For 12 crystals of space group P4/mmm, the table gives the Young's modulus and effective electron mass calculated with PBEsol in VASP.

| crystal | Young's modulus (GPa) | electron mass (mₑ) |
|---|---|---|
| SrMgSe2 | 79.9 | 0.1 |
| Li5GaTeN2 | 57.3 | 0.2 |
| YMgNO | 278.4 | 0.2 |
| Tl3I2Br | 26.3 | 0.3 |
| Na2HCl | 39.8 | 0.4 |
| RbHf2AlO6 | 219.1 | 0.5 |
| BaSrH4 | 52.3 | 0.5 |
| SrHfAl2O6 | 344.8 | 0.5 |
| BaSrTi2O6 | 285.5 | 0.5 |
| Rb2CaZnF6 | 80.4 | 0.5 |
| LaSc2S4I | 39.2 | 0.8 |
| Sr2LiAuO4 | 129.8 | 1.1 |

Across the table, knowing the effective electron mass of a crystal says little about its Young's modulus. Of all entries, SrHfAl2O6 has the highest Young's modulus, at 344.8 GPa, and Tl3I2Br the lowest, at 26.3 GPa. The 5 crystals that contain oxygen have a mean Young's modulus of 251.5 GPa, the others one of 53.6 GPa.